For 6 crystals of two elements, we calculated the minimum direct gap and basal-plane phonon-limited electron mobility at 300 K. The calculations used r2SCAN and were carried out in VASP 6.6.1. The mobility also draws on other calculations: HSE06 bands from VASP, and GGA electron–phonon couplings from Quantum ESPRESSO.

```
crystal           minimum direct gap (eV)  basal-plane phonon-limited electron mobility at 300 K (cm²/(V s))
MgS (NiAs type)                      4.46                                                              93.05
MgSe (NiAs type)                     3.26                                                             115.41
MgTe (NiAs type)                     2.71                                                             176.24
ZnO (wurtzite)                       1.22                                                             384.80
MoN2 (P-6m2)                         1.31                                                             998.62
ZnTe (wurtzite)                      1.84                                                            1113.63
```

ZnTe has the highest basal-plane phonon-limited electron mobility at 300 K in the table. The lowest belongs to MgS. The basal-plane phonon-limited electron mobility at 300 K and the minimum direct gap mostly pull in opposite directions. A higher basal-plane phonon-limited electron mobility at 300 K usually comes with a smaller minimum direct gap.

ZnTe and ZnO go against this tendency. ZnTe has the higher basal-plane phonon-limited electron mobility at 300 K, 1113.63 cm²/(V s) against 384.80 cm²/(V s). Yet its minimum direct gap is larger, 1.84 eV against 1.22 eV. Among the crystals, 3 contain magnesium. Their mean basal-plane phonon-limited electron mobility at 300 K is 128.23 cm²/(V s), compared with 832.35 cm²/(V s) for the others.